Crystals that contain potassium: calculated mean nearest-neighbour distance, formation energy and maximum zone-centre phonon frequency without LO shift

Here we have 16 crystals that contain potassium, and for each of them the mean nearest-neighbour distance, formation energy and maximum zone-centre phonon frequency without LO shift as calculated with MACE-MPA-0. The calculations were run in MACE 0.3.16.

| crystal | structure | mean nearest-neighbour distance (Å) | formation energy (eV/atom) | max. phonon at Γ, no LO shift (cm⁻¹) |
|---|---|---|---|---|
| CsKNb2O6 | R3m | 2.093 | -2.488 | 822.5 |
| KLiBi2O6 | R32 | 2.185 | -1.238 | 644.1 |
| K2TeI6 | Fm-3m | 3.242 | -0.898 | 152.6 |
| KLuZr2O6 | Pmm2 | 2.115 | -3.256 | 721.0 |
| KVCu3S4 | P-43m | 2.334 | -0.639 | 440.3 |
| KLuHf2O6 | Pmm2 | 2.126 | -3.357 | 745.7 |
| KZn4PO3 | P-6m2 | 2.114 | -1.032 | 542.7 |
| KLaMgH6 | P3m1 | 2.071 | -0.409 | 1253.4 |
| KLiTaNbO6 | R3 | 2.010 | -2.690 | 886.3 |
| KYTiO4 | P4/nmm | 2.075 | -3.119 | 847.3 |
| KMnCuCl6 | P312 | 2.454 | -1.165 | 276.3 |
| KScZr2O6 | P4/mmm | 2.213 | -2.940 | 826.8 |
| KLaHfPbO6 | F-43m | 2.241 | -2.475 | 773.6 |
| KLi4Ag3S4 | P-43m | 2.634 | -0.727 | 315.4 |
| KScNb2O6 | I-42m | 2.130 | -2.638 | 641.9 |
| KHgSe | C2/m | 2.965 | -0.683 | 146.7 |

On the whole, crystals with a larger mean nearest-neighbour distance have a lower maximum zone-centre phonon frequency without LO shift, though there are exceptions. One exception is KScZr2O6 compared with KZn4PO3. Although the mean nearest-neighbour distance of KScZr2O6 is larger, at 2.213 Å against 2.114 Å, its maximum zone-centre phonon frequency without LO shift of 826.8 cm⁻¹ is higher than the 542.7 cm⁻¹ of KZn4PO3. Among the crystals, 10 contain oxygen. Their mean maximum zone-centre phonon frequency without LO shift is 745.2 cm⁻¹, whereas that of the others is 430.8 cm⁻¹.